A table of band gaps for crystals of two elements

For 8 crystals of two elements, the band gaps were calculated with PBEsol using ABINIT, and the results are given below. The calculations used crystal structures that had been relaxed beforehand with PBE. The mean atomic mass is taken from the formula, so it is not an output of the calculations. With PBEsol, calculated band gaps usually fall below the measured values.

<table>
<tr><th>crystal</th><th>structure</th><th>mean atomic mass (u)</th><th>band gap (eV)</th></tr>
<tr><td>RuMo</td><td>CsCl type</td><td>98.51</td><td>0.00</td></tr>
<tr><td>TaCo3</td><td>Cu3Au type</td><td>89.44</td><td>0.00</td></tr>
<tr><td>RuSi</td><td>P2_13</td><td>64.58</td><td>0.21</td></tr>
<tr><td>Al5W</td><td>P6_322</td><td>53.12</td><td>0.00</td></tr>
<tr><td>MoO2</td><td>fluorite</td><td>42.65</td><td>0.37</td></tr>
<tr><td>Ti2O</td><td>CdI2 type</td><td>37.24</td><td>0.00</td></tr>
<tr><td>Al2O3</td><td>R-3</td><td>20.39</td><td>5.59</td></tr>
<tr><td>Al2O3</td><td>R-3c</td><td>20.39</td><td>5.80</td></tr>
</table>

The 3 crystals that contain aluminium have a mean band gap of 3.80 eV, while the others have one of 0.12 eV. Crystals with a higher mean atomic mass mostly have a smaller band gap. Compared with Ti2O, RuSi has a higher mean atomic mass (64.58 u against 37.24 u) but a larger band gap (0.21 eV against 0.00 eV), which runs against the trend.